## Table of electron affinity, mean nearest-neighbour distance, ionisation energy and surface energy for films that contain silicon

VASP calculations with PBEsol gave the electron affinity, mean nearest-neighbour distance, ionisation energy and surface energy of the 10 films that contain silicon tabulated below.

```
crystal	crystal structure	film	electron affinity (eV)	mean nearest-neighbour distance (Å)	ionisation energy (eV)	surface energy (J/m²)
SiGeO4(110)	I4_1md	6.5 Å	5.51	1.7656	8.511	1.13
SnSiO4(010)	P2_12_12	7.4 Å	5.39	1.7524	7.076	1.15
SiO2(100)	P2_1	13.1 Å	4.86	1.5896	6.472	1.86
BeSiAs2(110)	I-42d	15.1 Å	4.84	2.2609	5.125	1.00
MgSiP2(110)	I-42d	12.2 Å	4.34	2.2921	5.472	0.88
SnGeSiC(11-20)	R3m	3.7 Å	4.12	2.0043	4.949	0.94
NaSi2(001)	P4_132	6.4 Å	3.94	2.5480	4.133	0.63
ZrSiC2(10-10)	P6_3mc	11.4 Å	3.01	1.9348	3.110	1.15
SiN2(001)	Pa-3	4.4 Å	2.83	1.5821	5.725	2.38
Y2Si2O7(110)	C2/m	16.1 Å	2.10	1.7415	6.380	1.05
```

The surface energy mostly falls as the mean nearest-neighbour distance rises, being lower in crystals whose mean nearest-neighbour distance is larger. ZrSiC2(10-10) is an exception: its mean nearest-neighbour distance is larger than that of Y2Si2O7(110) (1.9348 Å against 1.7415 Å), yet its surface energy is higher (1.15 J/m² against 1.05 J/m²). The mean nearest-neighbour distance is largest for NaSi2(001) and smallest for SiN2(001), at 2.5480 Å and 1.5821 Å.